The table lists the elastic constant C11 and volume per atom of 19 crystals that contain antimony, calculated with SevenNet-0 in SevenNet. The mean atomic mass followed from the formula and was not part of the calculated results.

| crystal | structure | mean atomic mass (u) | C11 (GPa) | volume per atom (Å³) |
|---|---|---|---|---|
| Na2NbSbO6 | Fm-3m | 35.66 | 363.9 | 12.7 |
| MgSb2O6 | P-42_1m | 40.42 | 206.4 | 12.0 |
| Al4SbAsP2 | P-42m | 45.82 | 103.1 | 23.3 |
| Na5CuSb2 | R-3m | 52.75 | 32.5 | 26.4 |
| Mg2Sb | antifluorite | 56.79 | 48.3 | 27.2 |
| Na6BiSb | P-6m2 | 58.59 | 25.7 | 30.9 |
| Ga5SbP4 | I-4m2 | 59.43 | 102.9 | 22.2 |
| Ga5SbAs2P2 | R3m | 68.22 | 91.9 | 23.5 |
| AlInSbN | R3m | 69.39 | 65.3 | 22.0 |
| TiNi2Sb | P6_3/mmc | 71.75 | 174.6 | 15.0 |
| AlInSbAs | P3m1 | 84.62 | 68.1 | 29.9 |
| In7Ni4Sb | R3m | 96.69 | 102.2 | 20.0 |
| Ga5InSb6 | R3 | 99.50 | 59.0 | 31.1 |
| Nb3Sb | Pm-3n | 100.12 | 297.3 | 18.7 |
| CuSbTe2 | P-4m2 | 110.13 | 50.9 | 33.1 |
| Ni2BiSb | P-6m2 | 112.03 | 141.1 | 18.6 |
| LuNiSb | half-Heusler | 118.47 | 159.5 | 20.5 |
| AuSbTe2 | P3m1 | 143.48 | 44.1 | 36.5 |
| La4BiSb | I4mm | 147.73 | 63.2 | 33.7 |

Elastic constant C11 and volume per atom tended to move in opposite directions: where the elastic constant C11 was higher, the volume per atom was mostly smaller. La4BiSb was an exception when compared with Na5CuSb2. Its elastic constant C11 was higher, 63.2 GPa against 32.5 GPa, and yet its volume per atom was larger, 33.7 Å³ against 26.4 Å³.